Table of density and volume per atom for a set of crystals that contain cadmium

This table brings together the density and volume per atom of 10 crystals that contain cadmium. The numbers come from calculations with RPBE+D4 in VASP. Mean atomic masses are included for reference. They come from the formulas, not from the calculations.

```
crystal    structure  mean atomic mass (u)  density (g/cm³)  volume per atom (Å³)
CdO        rock salt                  64.2            7.956                 13.40
CdF2        fluorite                  50.1            6.020                 13.83
CdS        rock salt                  72.2            6.145                 19.52
CdS          WC type                  72.2            5.845                 20.52
CdSe       rock salt                  95.7            7.062                 22.50
CdS      zinc blende                  72.2            4.760                 25.20
CdS         wurtzite                  72.2            4.758                 25.21
CdSe     zinc blende                  95.7            5.533                 28.72
CdSe        wurtzite                  95.7            5.527                 28.75
CdTe     zinc blende                 120.0            5.748                 34.67
```

CdTe stands out with the largest volume per atom in the table (34.67 Å³), and CdO has the smallest volume per atom (13.40 Å³). Crystals with a larger volume per atom mostly have a higher mean atomic mass as well, though the trend is not strict. Compare CdS (wurtzite) with CdSe (rock salt): the volume per atom is larger for CdS (wurtzite) (25.21 Å³ against 22.50 Å³), while the mean atomic mass is lower (72.2 u against 95.7 u). For the 3 entries that have the zinc-blende structure, the mean volume per atom comes to 29.53 Å³, while the remaining crystals average 20.53 Å³.